Results on volume per atom and density of states near the Fermi level for crystals that contain silicon

Listed below are the volume per atom and density of states near the Fermi level of 10 crystals that contain silicon. All values are calculated, with AM05 as the method and SIESTA as the program.

\begin{tabular}{lrr}
\hline
crystal & volume per atom (Å³) & DOS within 0.2 eV of the Fermi level (states/eV per atom) \\
\hline
Ni2Pd2Si3Ge (Pm) & 13.479 & 0.287 \\
NiSi (P2\_13) & 11.113 & 0.329 \\
NiPtSiGe (P2\_1/m) & 14.066 & 0.353 \\
Co3NiSi4 (R3) & 10.636 & 0.392 \\
ZrCuSi2 (P4/nmm) & 15.080 & 0.401 \\
Ti2WSi2 (P4/mbm) & 14.448 & 0.404 \\
GaSi (I-4m2) & 16.482 & 0.415 \\
ZrTiVSi3 (Amm2) & 15.100 & 0.478 \\
HfSi4Ge4C (R3m) & 19.050 & 0.510 \\
ZrTaW2Si4 (Pm) & 15.001 & 0.604 \\
\hline
\end{tabular}

In general, the higher the density of states near the Fermi level, the larger the volume per atom, with some exceptions. The comparison of ZrTaW2Si4 with GaSi runs against this tendency. Although the density of states near the Fermi level of ZrTaW2Si4 is higher, at 0.604 states/eV per atom compared with 0.415 states/eV per atom, its volume per atom of 15.001 Å³ is smaller than the 16.482 Å³ of GaSi.

A similar departure is observed when Co3NiSi4 is compared with Ni2Pd2Si3Ge. The density of states near the Fermi level is higher for Co3NiSi4 (0.392 states/eV per atom) than for Ni2Pd2Si3Ge (0.287 states/eV per atom), whereas the volume per atom of Co3NiSi4 (10.636 Å³) is smaller than that of Ni2Pd2Si3Ge (13.479 Å³). Of the crystals in the table, HfSi4Ge4C has the largest volume per atom, at 19.050 Å³, and Co3NiSi4 the smallest, at 10.636 Å³.